Calculated with EAM in LAMMPS, the change in volume per atom and distance to the site's neighbours of 8 point defects in crystals that contain zirconium are collected in the table below.

\begin{tabular}{lrrrr}
\hline
crystal & crystal structure & defect & change in volume (\%) & mean distance to neighbours (Å) \\
\hline
ZrAl & WC type & W-doped, cell of 36 atoms & -1.118 & 3.047 \\
ZrFe2 & cubic Laves & 12.5\% Ta & -0.633 & 2.867 \\
ZrCu4Ag & F-43m & W-doped, cell of 24 atoms & -0.818 & 2.866 \\
ZrNi2 & cubic Laves & 12.5\% Ti & -0.749 & 2.851 \\
Zr2Ni & I4/mcm & Au-doped, cell of 24 atoms & 3.933 & 2.827 \\
ZrNi5 & F-43m & Co-doped, cell of 24 atoms & 0.087 & 2.780 \\
ZrMo2 & cubic Laves & 25\% W & 0.867 & 2.690 \\
ZrNi3 & P6\_3/mmc & Pt-doped, cell of 24 atoms & 2.019 & 2.669 \\
\hline
\end{tabular}

Distance to the site's neighbours ranges from 2.669 Å for Pt-doped ZrNi3 up to 3.047 Å for W-doped ZrAl. Where change in volume per atom is larger, distance to the site's neighbours is usually smaller. Against the tendency, Au-doped Zr2Ni shows a larger change in volume per atom than ZrMo2 with 25% W (3.933 % vs. 0.867 %), while its distance to the site's neighbours is larger (2.827 Å vs. 2.690 Å).